Calculated density and volume per atom of crystals that contain molybdenum

Consider the 8 crystals that contain molybdenum in the table below, whose density and volume per atom have been obtained from PET-OMat-S calculations run in UPET 0.3.1.

```
crystal            density (g/cm³)  volume per atom (Å³)
WMoC2 (Pmm2)                  12.0                10.494
ZrHfMo2N4 (P-6m2)              9.7                11.027
LaMoN3 (P4mm)                  6.6                13.935
WMoP2O10 (P4mm)                4.9                12.086
Hf2NbMoO8 (Amm2)               8.5                10.909
WMoO6 (Amm2)                   5.4                14.362
TaW3Mo2N6 (P3m1)              13.4                10.412
TiCo6Mo (P-6m2)                9.0                11.453
```

As a rule, though not without exceptions, a larger volume per atom goes together with a lower density in this table. One exception is ZrHfMo2N4 compared with Hf2NbMoO8. Its volume per atom of 11.027 Å³ exceeds the 10.909 Å³ of Hf2NbMoO8, while its density of 9.7 g/cm³ is higher than the 8.5 g/cm³ of Hf2NbMoO8. Why is ZrHfMo2N4 denser than Hf2NbMoO8 when its atoms have more room? The answer is the mass of those atoms. With a mean atomic mass of 64.71 u, against 56.15 u for Hf2NbMoO8, the numerator in mean atomic mass over volume per atom grows by more than the denominator, and the density of ZrHfMo2N4 comes out higher.